### Calculated bulk modulus, shear modulus, longitudinal speed of sound and minimum optical phonon frequency of crystals that contain carbon

Below are 11 crystals that contain carbon, each with its bulk modulus, shear modulus, longitudinal speed of sound and minimum optical phonon frequency as calculated with PET-OMat-S in UPET.

| crystal | structure | bulk modulus (GPa) | shear modulus (GPa) | longitudinal speed of sound (km/s) | min. optical phonon at Γ (cm⁻¹) |
|---|---|---|---|---|---|
| Si5Ge4PbC2 | Cm | 81.9 | 54.19 | 5.66 | 69 |
| CaP2C | R-3m | 29.2 | 6.02 | 4.65 | 125 |
| Ti2SiC | Pmn2_1 | 159.5 | 90.18 | 7.81 | 170 |
| Zr3HfAl2C2 | P3m1 | 122.3 | 86.33 | 6.10 | 59 |
| Sc2CN | R-3m | 177.8 | 78.86 | 8.47 | 197 |
| HfAlSiC | R3m | 142.2 | 49.45 | 5.44 | 135 |
| Hf2ZnC | P6_3/mmc | 120.9 | 70.08 | 4.43 | 36 |
| Ti4Cr2CN | P-3m1 | 179.3 | 23.41 | 6.34 | 45 |
| TiTaNb2C4 | P2/m | 284.4 | 171.03 | 7.69 | 114 |
| Ta2MoCN2 | P-6m2 | 328.4 | 186.59 | 6.74 | 118 |
| TaMoCN | Pmm2 | 344.1 | 225.57 | 7.41 | 200 |

The longitudinal speed of sound ranges from 4.43 km/s for Hf2ZnC to 8.47 km/s for Sc2CN. The table shows a tendency for the bulk modulus to increase along with the longitudinal speed of sound. The tendency does not hold between Ti2SiC and Ta2MoCN2: the longitudinal speed of sound is 7.81 km/s for Ti2SiC and 6.74 km/s for Ta2MoCN2, but the bulk modulus is 159.5 GPa for Ti2SiC and 328.4 GPa for Ta2MoCN2, so Ti2SiC has the lower bulk modulus. Among the 3 crystals that contain hafnium, the mean longitudinal speed of sound is 5.32 km/s, against 6.85 km/s for all other entries.